We have now completed BLYP calculations in VASP for 7 crystals with the fcc structure, and the table below gives the resulting lattice parameter a and density for each of them.

\begin{tabular}{lrr}
\hline
crystal & a (Å) & density (g/cm³) \\
\hline
Li & 4.306 & 0.58 \\
B & 2.896 & 2.96 \\
Ba & 6.467 & 3.36 \\
Se & 4.513 & 5.71 \\
Zr & 4.583 & 6.30 \\
Rh & 3.904 & 11.49 \\
Pt & 4.060 & 19.36 \\
\hline
\end{tabular}

Of all the entries, Ba shows the largest lattice parameter a, namely 6.467 Å, and B the smallest, namely 2.896 Å. The density and the lattice parameter a do not appear to be connected in any clear way for these crystals.